The table below lists the volume per atom, band gap and density of 10 crystals that contain nitrogen. All values were calculated with LDA in VASP.

```
crystal,volume per atom (Å³),band gap (eV),density (g/cm³)
ScAl3N4 (Pm-3m),8.990,1.86,4.2
MgSiN2 (R3m),10.621,1.61,3.1
Al3InN4 (P3m1),11.412,1.51,4.6
YAl3N4 (Pm-3m),10.102,1.47,4.6
YSc2InN4 (Pmmm),12.087,0.50,6.0
Ta2NbW5C2N6 (I4mm),10.174,0.00,15.1
WMo3N4 (P-3m1),9.740,0.00,11.2
CrMoN2 (P3m1),8.726,0.00,8.4
TaNb3CN3 (P4mm),10.483,0.00,10.2
AlBAsN (P3m1),13.456,0.00,3.9
```

Averaged over the 4 crystals that contain aluminium, the band gap is 1.21 eV. The remaining crystals average 0.35 eV. The table shows a tendency for the density to decrease as the band gap increases. YSc2InN4 and AlBAsN run against this tendency. YSc2InN4 has the larger band gap (0.50 eV against 0.00 eV), yet its density is higher (6.0 g/cm³ against 3.9 g/cm³).